### Comparing volume per atom, elastic constant C12, longitudinal speed of sound and transverse speed of sound among crystals of space group Pm-3m

We begin with a table of 14 crystals of space group Pm-3m. It shows the volume per atom, elastic constant C12, longitudinal speed of sound and transverse speed of sound of each crystal, calculated in MACE with MACE-MPA-0.

| crystal | volume per atom (Å³) | C12 (GPa) | longitudinal speed of sound (km/s) | transverse speed of sound (km/s) |
|---|---|---|---|---|
| La3InN | 26.8 | 42 | 3.975 | 2.202 |
| SnPb3O | 26.1 | 47 | 3.012 | 1.341 |
| La3InO | 26.0 | 43 | 4.109 | 2.305 |
| Y3InN | 22.6 | 51 | 5.272 | 3.163 |
| Zr4C3N | 12.9 | 136 | 8.837 | 5.327 |
| Hf4C3N | 12.2 | 152 | 6.760 | 4.083 |
| Mn3GaC | 11.5 | 97 | 6.306 | 3.586 |
| Hf3NbO8 | 10.8 | 105 | 6.454 | 3.286 |
| SrB6 | 10.4 | 58 | 9.003 | 5.119 |
| ZrTi3N4 | 10.4 | 123 | 8.563 | 4.796 |
| Ti4C3N | 10.0 | 129 | 10.664 | 6.475 |
| CeB6 | 10.0 | 82 | 7.805 | 4.141 |
| YB6 | 9.9 | 67 | 8.008 | 3.705 |
| Cr4CN3 | 8.2 | 98 | 7.266 | 3.911 |

In most cases, a crystal whose transverse speed of sound is higher also has an elastic constant C12 that is higher. The tendency does not hold for every pair. Compare SrB6 and Hf3NbO8: SrB6 has the higher transverse speed of sound (5.119 km/s against 3.286 km/s), while its elastic constant C12 is lower (58 GPa against 105 GPa). For Hf4C3N the transverse speed of sound is 4.083 km/s and for CeB6 it is 4.141 km/s, almost the same value. The elastic constant C12, on the other hand, is 152 GPa for Hf4C3N and 82 GPa for CeB6.